**Crystals of space group P3m1 that contain tellurium: lattice parameter a and Young's modulus**

Listed here are 8 crystals of space group P3m1 that contain tellurium together with their lattice parameter a and Young's modulus, each calculated with PBEsol in VASP 6.6.1.

| crystal | a (Å) | Young's modulus (GPa) |
|---|---|---|
| Zn6TeSe3S2 | 3.9716 | 76.39 |
| Mg3CdTeS3 | 4.1723 | 41.70 |
| Hg4TeS3 | 4.2662 | 37.64 |
| MgZn2Te3 | 4.3641 | 48.21 |
| Zn2CdTe3 | 4.3823 | 51.30 |
| Mg2ZnCdTe4 | 4.4878 | 36.45 |
| Mg2HgTe3 | 4.5844 | 33.34 |
| HgCdTe2 | 4.5961 | 36.26 |

Crystals with a higher Young's modulus tend to have a smaller lattice parameter a. The tendency does not hold for Zn2CdTe3 and Mg3CdTeS3. Although the Young's modulus of Zn2CdTe3 is higher (51.30 GPa, compared with 41.70 GPa), its lattice parameter a of 4.3823 Å is larger than the 4.1723 Å of Mg3CdTeS3.